This entry collects 9 films with (010) faces. For each one, the ionisation energy, electron affinity and minimum direct gap were calculated with HSE06@PBE, and the runs were done in GPAW 26.7.0. Structures were relaxed with r2SCAN first, and the properties were then calculated on those fixed structures with a different method.

```
crystal	crystal structure	film	ionisation energy (eV)	electron affinity (eV)	minimum direct gap (eV)
KSb2(010)	C2/m	6.3 Å	2.5	2.4	0.231
CsO(010)	Immm	6.4 Å	3.6	1.0	2.571
Si3Ge(010)	Pmc2_1	13.4 Å, H-capped	4.7	3.4	1.324
AlIn2Sb3(010)	Imm2	6.8 Å	5.0	4.2	1.327
K4HfCS6(010)	Imm2	17.0 Å	5.2	2.5	2.826
GaIn3P4(010)	Cm	4.1 Å	6.1	3.4	2.718
ZnCdSe2(010)	Pmc2_1	14.4 Å	6.2	4.1	2.086
Zn3SeS2(010)	Imm2	17.3 Å	6.5	3.5	2.969
ZrGeO4(010)	Cmmm	13.4 Å	8.7	5.5	3.111
```

By and large, the minimum direct gap and the ionisation energy rise together here: where the minimum direct gap is larger, the ionisation energy is usually higher too. CsO(010) runs against this trend. Its minimum direct gap is larger than that of AlIn2Sb3(010) (2.571 eV against 1.327 eV), yet its ionisation energy is lower (3.6 eV against 5.0 eV).